The table below lists the density of states near the Fermi level, distance to the site's neighbours and change in volume per atom of 10 platinum-doped crystals, calculated with r2SCAN in the unnamed code.

| crystal | crystal structure | defect | DOS within 0.4 eV of the Fermi level (states/eV per atom) | mean distance to neighbours (Å) | change in volume (%) |
|---|---|---|---|---|---|
| Ti | hcp | Pt-doped, cell of 36 atoms | 1.17 | 2.879 | -0.76 |
| ThPd | Pnma | Pt-doped, cell of 32 atoms | 0.82 | 3.052 | 0.04 |
| Nb3Ir | Pm-3n | Pt-doped, cell of 32 atoms | 0.73 | 2.898 | 0.16 |
| V3Ir | Pm-3n | Pt-doped, cell of 32 atoms | 0.77 | 2.679 | 0.23 |
| LaIrSi3 | I4mm | Pt-doped, cell of 25 atoms | 0.30 | 2.437 | 0.25 |
| Hf2Cu | I4/mmm | Pt-doped, −0.8% biaxial strain in the (001) plane, cell of 27 atoms | 0.51 | 2.927 | 0.38 |
| Ir5Sn7 | I4mm | Pt-doped, cell of 36 atoms | 0.32 | 2.813 | 0.41 |
| AlRh | CsCl type | Pt-doped, cell of 32 atoms | 0.36 | 2.615 | 0.54 |
| TiN | rock salt | Pt-doped, cell of 54 atoms | 0.46 | 2.222 | 1.03 |
| TiSi | Pnma | Pt-doped, cell of 32 atoms | 0.48 | 2.612 | 1.51 |

Looking at the density of states near the Fermi level, Pt-doped LaIrSi3 is at the low end of the table with 0.30 states/eV per atom and Pt-doped Ti at the high end with 1.17 states/eV per atom. Crystals with a larger change in volume per atom mostly have a lower density of states near the Fermi level. Pt-doped TiSi and Pt-doped LaIrSi3 go against this: Pt-doped TiSi has a change in volume per atom of 1.51 % and Pt-doped LaIrSi3 one of 0.25 %, but the density of states near the Fermi level is 0.48 states/eV per atom for Pt-doped TiSi and 0.30 states/eV per atom for Pt-doped LaIrSi3, so that of Pt-doped TiSi is higher.